The density and volume per atom of 9 crystals of space group P-3m1, calculated at the RPBE level with SIESTA, are listed in the table.

```
crystal	density (g/cm³)	volume per atom (Å³)
Zr4In2BO	6.7	19.295
Cs2BaHfS4	4.5	32.531
Ba2SrSn3O9	6.3	15.082
Al2Ni	4.5	14.009
SrAl2Ge2	3.9	24.389
Si3Sn	3.4	24.606
ZrMoN2	7.9	11.336
Zr3HfN4	8.6	12.276
Mg2CdSe3	4.8	22.847
```

Among the crystals listed, Zr3HfN4 exhibits the highest density, at 8.6 g/cm³, while Si3Sn exhibits the lowest, at 3.4 g/cm³. A higher density is generally accompanied by a smaller volume per atom, although the trend is not strict. One counterexample is found in Zr4In2BO, whose density is higher than that of Al2Ni (6.7 g/cm³ against 4.5 g/cm³) while its volume per atom is larger (19.295 Å³ against 14.009 Å³). The mean atomic mass of Zr4In2BO, 78 u, exceeds that of Al2Ni, 38 u, and this is why Zr4In2BO is the denser crystal even though its volume per atom is larger. A mean density of 7.7 g/cm³ is found for the 3 crystals that contain zirconium, and of 4.6 g/cm³ for the others.